**Overview of the maximum zone-centre phonon frequency without LO shift and lattice parameter a of crystals of space group P3m1**

For 6 crystals of space group P3m1, I calculated the maximum zone-centre phonon frequency without LO shift and lattice parameter a with PBE+D3 as implemented in VASP. The results are collected in the following table.

| crystal | max. phonon at Γ, no LO shift (cm⁻¹) | a (Å) |
|---|---|---|
| CaLiGaAs2 | 372.0 | 4.1771 |
| MgGeN2 | 804.0 | 3.2192 |
| Zn2PCl | 351.6 | 3.9577 |
| Al2PN | 643.6 | 3.4642 |
| Cd2TeSe | 176.0 | 4.4699 |
| ZnCdO2 | 518.5 | 3.4241 |

The smallest lattice parameter a in this set is that of MgGeN2 (3.2192 Å), and the largest is that of Cd2TeSe (4.4699 Å). The maximum zone-centre phonon frequency without LO shift and the lattice parameter a mostly move in opposite directions in this table: a higher maximum zone-centre phonon frequency without LO shift usually goes with a smaller lattice parameter a. The tendency does not hold for CaLiGaAs2 and Zn2PCl. The maximum zone-centre phonon frequency without LO shift of CaLiGaAs2 is higher (372.0 cm⁻¹, against 351.6 cm⁻¹ for Zn2PCl). Its lattice parameter a is larger (4.1771 Å, against 3.9577 Å).